Crystals that contain lutetium, density, formation energy, band gap and mean nearest-neighbour distance from calculation

Listed are 6 crystals that contain lutetium with their density, formation energy, band gap and mean nearest-neighbour distance, as calculated with revTPSS in VASP.

```
crystal	density (g/cm³)	formation energy (eV/atom)	band gap (eV)	mean nearest-neighbour distance (Å)
LuYO3 (P3m1)	7.975	-3.62	4.324	2.24
LaLuO3 (P3m1)	8.352	-3.49	4.210	2.27
LaLuAl2O6 (Imm2)	7.478	-3.37	4.357	1.97
LaLuAl2O6 (P-3m1)	6.310	-3.17	3.342	1.94
Lu4Sb3P (Pm-3m)	8.820	-1.14	0.000	2.95
Lu4Bi3P (Pm-3m)	10.387	-0.88	0.000	3.00
```

The order by density matches the order by mean nearest-neighbour distance throughout. The density averages 7.380 g/cm³ among the 3 crystals that contain lanthanum and 9.061 g/cm³ among the rest. Of the crystals listed, Lu4Bi3P has the highest density (10.387 g/cm³) and LaLuAl2O6 (P-3m1) the lowest density (6.310 g/cm³).